# Distance to the site's neighbours, maximum gap near the Fermi level, substitution energy and change in volume per atom of silicon-doped crystals that contain nitrogen: calculated values

Listed below are 8 silicon-doped crystals that contain nitrogen together with their distance to the site's neighbours, maximum gap near the Fermi level, substitution energy and change in volume per atom. These quantities were computed with PBEsol, and the calculations were run in the unnamed plane-wave code.

| crystal | crystal structure | defect | mean distance to neighbours (Å) | max. gap near the Fermi level (eV) | substitution energy (eV) | change in volume (%) |
|---|---|---|---|---|---|---|
| Ge3N4 | P31c | Si-doped, cell of 28 atoms | 1.75 | 2.3 | -2.4 | -1.356 |
| AlGa2In3N6 | Cm | Si-doped, cell of 36 atoms | 1.80 | 0.7 | -0.8 | -0.604 |
| GaInN2 | Cm | Si-doped, cell of 36 atoms | 1.81 | 0.4 | -0.7 | -0.476 |
| Al2Ga4P5N | C2 | Si-doped, cell of 36 atoms | 1.83 | 0.8 | 1.3 | -0.321 |
| Al2GaInN4 | Cm | Si-doped, cell of 32 atoms | 1.80 | 1.4 | 1.8 | 0.196 |
| Y2CN2O2 | P6_3/mmc | Si-doped, cell of 42 atoms | 1.58 | 2.0 | 1.8 | 1.766 |
| SrN6 | Fddd | Si-doped, cell of 42 atoms | 1.66 | 1.3 | 2.9 | 2.418 |
| MgScGaSnN4 | Pm | Si-doped, cell of 32 atoms | 2.51 | 0.5 | 3.6 | 4.344 |

The substitution energy and the change in volume per atom vary largely in the same direction: a higher substitution energy usually coincides with a larger change in volume per atom. The substitution energy ranges from -2.4 eV for Si-doped Ge3N4 to 3.6 eV for Si-doped MgScGaSnN4. The defects are neutral, and their energies correspond to the exchange of atoms with the elements in their pure form.